Numerical experiment: Poisson's ratio, electron mean free path at 300 K and elastic constant C44 of crystals of space group Pm-3m that contain nitrogen

r2SCAN calculations in the unnamed plane-wave code supplied the Poisson's ratio, electron mean free path at 300 K and elastic constant C44 of the 7 crystals of space group Pm-3m that contain nitrogen in the following table. The mean atomic mass is not a calculated result. It follows directly from the chemical formula.

| crystal | Poisson's ratio | electron mean free path at 300 K (nm) | mean atomic mass (u) | C44 (GPa) |
|---|---|---|---|---|
| La3InN | 0.2324 | 7 | 109.1 | 43.5 |
| La3YN | 0.2711 | 2 | 103.9 | 34.5 |
| La3ScN | 0.2688 | 3 | 95.1 | 34.7 |
| La3AlN | 0.2302 | 6 | 91.5 | 42.1 |
| ZrHf3N4 | 0.2534 | 4 | 85.3 | 127.7 |
| Ca3GeN | 0.2281 | 4 | 41.4 | 45.8 |
| Ca3SiN | 0.2238 | 4 | 32.5 | 46.1 |

No crystal in the table exceeds La3YN in Poisson's ratio (0.2711), and none falls below Ca3SiN (0.2238). The mean atomic mass and the Poisson's ratio broadly go together: crystals whose mean atomic mass is higher mostly have a higher Poisson's ratio. An exception is La3InN: its mean atomic mass is higher than that of La3ScN (109.1 u against 95.1 u), yet its Poisson's ratio is lower (0.2324 against 0.2688).